Exercise: surface energy and band gap of films with (11-20) faces

The table lists 7 films with (11-20) faces together with their surface energy and band gap. All values were calculated with PBE in ABINIT.

```
crystal          crystal structure    film  surface energy (J/m²)  band gap (eV)
MgAlGaO4(11-20)                R3m   6.3 Å                  0.700          2.470
AlGaInP3(11-20)               P3m1   8.0 Å                  0.665          1.423
Mg2AsI(11-20)                  R3m   8.9 Å                  0.253          1.340
AlB2P3(11-20)                 P3m1   8.5 Å                  0.834          0.470
Bi(11-20)                     R-3m  11.5 Å                  0.354          0.000
YbTlSeS(11-20)                 R3m   4.2 Å                  0.455          0.000
MoP(11-20)                 WC type  11.3 Å                  2.379          0.000
```

Does the band gap follow the surface energy? For these crystals, no clear pattern emerges. For MoP(11-20) the surface energy is 2.379 J/m², the highest value in the table. For Mg2AsI(11-20) it is 0.253 J/m², the lowest value. We now average the surface energy over two groups. For the 3 crystals that contain phosphorus, the mean is 1.293 J/m². For all others it is 0.441 J/m².